**Crystals of space group Amm2 that contain carbon and their density and volume per atom**

The table holds 11 crystals of space group Amm2 that contain carbon. It lists their density and volume per atom. SIESTA was used to compute these with PBE. The mean atomic mass does not come from the calculations. The formula fixes it.

```
crystal     density (g/cm³)  volume per atom (Å³)  mean atomic mass (u)
RbB3C5                  2.1                 15.49                 19.77
RbP3C5                  2.2                 19.77                 26.49
RbGa3C5                 2.8                 23.57                 39.41
Nb2CN                   7.9                 11.13                 52.96
RbIn3C5                 3.3                 27.47                 54.44
TaNb4C5                 8.7                 11.65                 61.26
TaNb4C3N2               9.0                 11.35                 61.66
Si2Ge3Sn2C              4.8                 22.62                 65.44
Hf3Nb5C8                9.7                 11.75                 68.51
Hf3Nb5C7N               9.7                 11.69                 68.63
Hf3Nb5C2N6             10.1                 11.41                 69.25
```

The density mostly grows with the mean atomic mass. A few crystals may break this pattern. An exception: Si2Ge3Sn2C has a mean atomic mass of 65.44 u, above the 61.26 u of TaNb4C5. Its density, 4.8 g/cm³, is lower than the 8.7 g/cm³ of TaNb4C5.

The atoms of Si2Ge3Sn2C are heavier than those of TaNb4C5. Yet Si2Ge3Sn2C is the less dense of the two. Its atoms take up more room, with 22.62 Å³ per atom against 11.65 Å³. Density is the mean atomic mass over the volume per atom. So the larger volume explains the result. The 6 crystals that contain niobium have a mean density of 9.2 g/cm³. The remaining crystals average 3.0 g/cm³. Hf3Nb5C2N6 has the highest density in the table, at 10.1 g/cm³. RbB3C5 has the lowest, at 2.1 g/cm³.